Results for crystals that contain aluminium: band gap and density

The following table gives the band gap and density for 6 crystals that contain aluminium. The values are results of LDA+U calculations run in SIESTA. No calculation is involved in the mean atomic mass, which is fixed by the chemical formula.

```
crystal             band gap (eV)  mean atomic mass (u)  density (g/cm³)
ScAlCu2O4 (P-3m1)             2.2                    33            4.989
CrAlCl2O2 (Pmm2)              1.9                    30            3.435
AlGaCu2O4 (P-3m1)             1.7                    36            5.886
AlInCu2S4 (P-3m1)             1.2                    50            4.100
AlInCu2O4 (P-3m1)             1.0                    42            6.009
AlInCu2Se4 (P-3m1)            0.7                    73            5.142
```

Ordering the crystals by mean atomic mass shows that the band gap mostly runs the other way. Those with a higher mean atomic mass usually have a smaller band gap. A counterexample is provided by ScAlCu2O4 and CrAlCl2O2. The former has the higher mean atomic mass, 33 u as opposed to 30 u, but the larger band gap, 2.2 eV as opposed to 1.9 eV. Descending one group of the periodic table in the series AlInCu2O4 1.0 eV, AlInCu2S4 1.2 eV, AlInCu2Se4 0.7 eV, the band gap follows no uniform direction. It should be kept in mind that not every crystal considered here is known to be synthesisable. Some exist only as calculated structures.